This table holds the lattice parameter a, minimum direct gap and density for 8 crystals of space group P-43m that contain chlorine. None of it is measured: the numbers were computed with r2SCAN, using VASP. We list the mean atomic mass for reference only, since it comes from the formula and not from the calculations.

```
crystal	a (Å)	minimum direct gap (eV)	density (g/cm³)	mean atomic mass (u)
Cu3AgCl4	5.51	0.8	4.38	55.04
Cu4ICl3	5.53	1.0	4.79	60.93
LiAg3Cl4	5.85	2.3	3.93	59.04
Cu4I3Cl	5.86	1.4	5.52	83.79
Mg4Cl5F3	5.88	4.3	2.71	27.62
Na3LiCl4	5.97	5.7	1.70	27.21
Ca4Cl5F3	6.32	5.8	2.59	32.88
Sr4Cl5F3	6.64	5.8	3.32	48.73
```

No crystal in the table has a lattice parameter a above that of Sr4Cl5F3 (6.64 Å) or below that of Cu3AgCl4 (5.51 Å). Crystals with a larger minimum direct gap tend to have a larger lattice parameter a as well, though this is a tendency and not a strict rule. Take LiAg3Cl4 (minimum direct gap 2.3 eV, lattice parameter a 5.85 Å) and Cu4I3Cl (minimum direct gap 1.4 eV, lattice parameter a 5.86 Å). The first has the larger minimum direct gap, but its lattice parameter a is smaller, which goes against the trend. The mean lattice parameter a is 6.28 Å among the 3 crystals that contain fluorine and 5.74 Å among the rest. For Mg4Cl5F3 5.88 Å, Ca4Cl5F3 6.32 Å, Sr4Cl5F3 6.64 Å, where one element steps down its group, the lattice parameter a climbs steadily from one member to the next.